## Calculated maximum atomic spin moments for crystals that contain oxygen

Let us work through a set of 8 crystals that contain oxygen. Their maximum atomic spin moments were calculated with GPAW at the LDA+U level and are listed below. A relaxation with LDA provided the crystal structures for these calculations. The mean atomic mass is not a result of the calculations. It follows directly from the chemical formula.

```
crystal    structure  mean atomic mass (u)  max. spin moment of an atom (μB)
BaVCdO4         I4mm                  52.1                             1.036
BaCaVO4         I4mm                  41.8                             1.040
CoGeBi2O6         R3                  64.6                             2.590
Li2MnO3         C2/m                  19.5                             2.888
MnGeO4          Cmmm                  31.9                             2.908
TiMnO4          Cmmm                  27.8                             2.940
MnSnO4          Cmmm                  39.6                             2.999
Ba2TaFeO6     P4/mmm                  60.7                             4.139
```

The maximum atomic spin moment ranges from 1.036 μB for BaVCdO4 up to 4.139 μB for Ba2TaFeO6. If we sort the crystals by mean atomic mass, the maximum atomic spin moment values come out in no recognisable order.